The table lists the net spin moment per atom and density of states near the Fermi level of 8 crystals that contain tin, calculated with LDA in VASP. The mean atomic mass is not a result of the calculations but follows from the formula.

| crystal | structure | net moment per atom (μB) | DOS within 0.2 eV of the Fermi level (states/eV per atom) | mean atomic mass (u) |
|---|---|---|---|---|
| V6AlSn | Pm-3 | 0.000 | 1.670 | 56.42 |
| Ru6GeSn | R-3m | 0.142 | 1.448 | 99.72 |
| CoAg2Sn | Heusler | 0.252 | 1.028 | 98.35 |
| Co3Au3Sn2 | R3m | 0.432 | 0.973 | 125.64 |
| Co3Ag3Sn2 | R3m | 0.435 | 0.929 | 92.23 |
| Mn2Al2SnPb | P4mm | 0.510 | 0.749 | 81.62 |
| CuSnO3 | R-3 | 0.200 | 0.535 | 46.05 |
| Fe2SnPbO6 | P4/mmm | 0.459 | 0.527 | 53.36 |

The table shows a tendency for the net spin moment per atom to decrease as the density of states near the Fermi level increases. Co3Au3Sn2 and CuSnO3 go against this tendency: Co3Au3Sn2 has the higher density of states near the Fermi level (0.973 states/eV per atom against 0.535 states/eV per atom), yet its net spin moment per atom is larger (0.432 μB against 0.200 μB). CuSnO3 and Fe2SnPbO6 have nearly the same density of states near the Fermi level (0.535 states/eV per atom and 0.527 states/eV per atom) but clearly different net spin moments per atom (0.200 μB and 0.459 μB). Of all entries, V6AlSn reaches the highest density of states near the Fermi level (1.670 states/eV per atom), while Fe2SnPbO6 stays at the lowest (0.527 states/eV per atom).